Listed below are 10 point defects in crystals that contain phosphorus with their outward shift of the neighbours and maximum shift of a host atom, as obtained from PBE calculations in GPAW 26.7.0.

| crystal | crystal structure | defect | mean outward shift of neighbours (Å) | max. shift of a host atom (Å) |
|---|---|---|---|---|
| TaNbP4 | Cm | Nb-on-Ta antisite, cell of 36 atoms | −0.001 | 0.0 |
| SiGe5AsP5 | – | As-on-P antisite (site 3 of 5), sheet, cell of 36 atoms | 0.022 | 0.0 |
| Al4SbP3 | R3m | Al-on-P antisite (site 2 of 3), cell of 32 atoms | 0.106 | 0.1 |
| MgGeP2 | I-42d | Mg vacancy, cell of 31 atoms | −0.120 | 0.1 |
| Al4AsP3 | R3m | Al-on-P antisite (site 1 of 3), cell of 32 atoms | 0.151 | 0.2 |
| TaP2 | I4/mmm | Ta-on-P antisite, cell of 27 atoms | 0.021 | 0.3 |
| Mn2AsPS6 | – | S vacancy (next to 1 P), sheet, cell of 29 atoms | −0.414 | 0.4 |
| Al4As3P | Amm2 | As vacancy (site 2 of 2), cell of 31 atoms | −0.215 | 0.6 |
| Al2GaAs2P | P3m1 | As vacancy (next to 3 Al and 1 Ga), cell of 23 atoms | −0.167 | 0.6 |
| As4P3Br3 | – | As vacancy (next to 4 P), sheet, cell of 29 atoms | −0.425 | 1.0 |

Where the maximum shift of a host atom is larger, the outward shift of the neighbours is mostly smaller. The tendency does not hold in every case. Compare the Al-on-P antisite in Al4AsP3 and the Nb-on-Ta antisite in TaNbP4: the former has the larger maximum shift of a host atom (0.2 Å against 0.0 Å), but its outward shift of the neighbours is larger (0.151 Å against −0.001 Å). Among the 6 crystals that contain arsenic, the maximum shift of a host atom averages 0.5 Å. The other crystals average 0.1 Å.